**Transverse speed of sound, elastic constant C13, elastic constant C33 and density of crystals of space group P4/mmm: calculated values**

Below, 9 crystals of space group P4/mmm are listed together with their transverse speed of sound, elastic constant C13, elastic constant C33 and density, which were obtained from PBE calculations in VASP.

| crystal | transverse speed of sound (km/s) | C13 (GPa) | C33 (GPa) | density (g/cm³) |
|---|---|---|---|---|
| CuAgCl2 | 1.1 | 45.2 | 54.4 | 5.089 |
| NaInSe | 1.6 | −2.3 | 93.6 | 3.756 |
| BaSrF4 | 2.5 | 39.1 | 103.0 | 4.453 |
| Ca2ZnCdS4 | 3.1 | 35.1 | 120.5 | 3.759 |
| TaCu | 2.0 | 140.0 | 235.8 | 13.396 |
| AlCo2Ir | 2.8 | 196.0 | 251.6 | 11.404 |
| Sc2PN | 5.0 | 56.2 | 263.2 | 3.653 |
| NaLaHf2O6 | 3.4 | 99.5 | 344.7 | 7.390 |
| YScN2 | 5.1 | 89.6 | 345.9 | 5.076 |

The lowest elastic constant C33 was calculated for CuAgCl2 and the highest for YScN2, with values of 54.4 GPa and 345.9 GPa respectively. Crystals with a higher transverse speed of sound tend to have a higher elastic constant C33 as well. One exception is given by BaSrF4, whose transverse speed of sound (2.5 km/s) is higher than that of TaCu (2.0 km/s) while its elastic constant C33 (103.0 GPa) is lower than that of TaCu (235.8 GPa).

The volumes given by PBE usually exceed measured values slightly. As a result, the densities are slightly too low.